## Comparing crystals that contain tantalum by minimum direct gaps

Using GPAW and PBE+D3(BJ), we calculated the minimum direct gaps for 13 crystals that contain tantalum, and the table shows the results. The average atomic mass comes from the chemical formula rather than from the calculations.

| crystal | structure | mean atomic mass (u) | minimum direct gap (eV) |
|---|---|---|---|
| TaReMo2S8 | Pmm2 | 68.0 | 1.4 |
| LuTaCl8 | P2 | 64.0 | 2.0 |
| TaGaCl8 | P2 | 53.4 | 2.7 |
| TaAsCl8 | P2 | 53.9 | 2.3 |
| TaSbCl8 | P2 | 58.6 | 2.0 |
| LaTaCl8 | P2 | 60.3 | 2.1 |
| Ta2PdP3F3 | Cm | 68.7 | 0.3 |
| YTaBr2Cl6 | P1 | 64.2 | 1.7 |
| TaPF8 | Cmmm | 36.4 | 2.6 |
| ScTa2BiSe8 | P2 | 104.0 | 0.5 |
| TaSbF8 | C2/m | 45.5 | 1.2 |
| Ta2O5 | Cmcm | 63.1 | 3.2 |
| Ta3SeI7 | P6_3mc | 137.3 | 0.6 |

A higher mean atomic mass mostly comes with a smaller minimum direct gap. The trend does not hold for Ta2O5 and TaSbF8. With 63.1 u against 45.5 u, Ta2O5 is the one whose mean atomic mass is higher, but its minimum direct gap is larger (3.2 eV against 1.2 eV). Take YTaBr2Cl6 and Ta2O5. Their mean atomic masses are almost equal, at 64.2 u and 63.1 u, while their minimum direct gaps, at 1.7 eV and 3.2 eV, are clearly different. Of all the crystals here, Ta2O5 has the largest minimum direct gap (3.2 eV) and Ta2PdP3F3 the smallest (0.3 eV).